Calculated minimum direct gaps for crystals of space group I-4m2

Here we look at 17 crystals of space group I-4m2. Their minimum direct gaps were calculated with HSE06@PBE in GPAW and are given in the table. The geometries were not relaxed in this step, but earlier with r2SCAN. Note for the mean atomic mass: it comes from the formula alone, not from the calculations.

| crystal | minimum direct gap (eV) | mean atomic mass (u) |
|---|---|---|
| ZrGeO4 | 5.100 | 37.98 |
| AlGa2N3 | 3.767 | 34.74 |
| Zn3SeS2 | 2.850 | 56.54 |
| ZrHfS4 | 1.914 | 66.33 |
| GeSnO4 | 3.701 | 42.56 |
| MgHg2Te3 | 0.839 | 134.71 |
| SiGe2 | 1.045 | 57.78 |
| Al3As2P | 2.524 | 43.63 |
| Al2BAsP2 | 1.661 | 33.61 |
| ZnCd2S3 | 2.256 | 64.40 |
| ZnCd2Se2S | 1.698 | 80.03 |
| SiGe5 | 1.001 | 65.21 |
| AlGa2P3 | 2.517 | 43.23 |
| AlGa2As3 | 1.631 | 65.20 |
| CaMgNCl | 2.588 | 28.46 |
| ZnCd2Se3 | 1.528 | 87.85 |
| Al2GaSbAs2 | 1.659 | 65.88 |

As a rule of thumb for this table, the minimum direct gap is smaller in crystals whose mean atomic mass is higher. Zn3SeS2 and Al2BAsP2 go against this. Although Zn3SeS2 has the higher mean atomic mass of the two, 56.54 u against 33.61 u, its minimum direct gap is larger, 2.850 eV against 1.661 eV. Of the crystals in the table, ZrGeO4 has the largest minimum direct gap, at 5.100 eV, and MgHg2Te3 has the smallest minimum direct gap, at 0.839 eV.